Each row is one of 6 crystals of two elements. The columns give the volume per atom and density. These are calculated values (PBE+SOC, ABINIT).

```
crystal  structure  volume per atom (Å³)  density (g/cm³)
PbS      rock salt                 26.94              7.4
RhH      rock salt                  8.25             10.5
CsBr     CsCl type                 42.47              4.2
OsSi     CsCl type                 12.98             14.0
PbSe     rock salt                 29.84              8.0
PbTe     rock salt                 35.40              7.9
```

Compare the density and volume per atom columns. Mostly, where the density is higher, the volume per atom is smaller. Take OsSi and RhH. The density of OsSi is higher (14.0 g/cm³ vs. 10.5 g/cm³), but its volume per atom is larger (12.98 Å³ vs. 8.25 Å³). This goes against the trend. Here the volume per atom does not decide the result. OsSi has more of it, yet it is the denser crystal. Its atoms weigh 109.16 u on average, those of RhH only 51.96 u. Since density is mean atomic mass over volume per atom, that is the reason.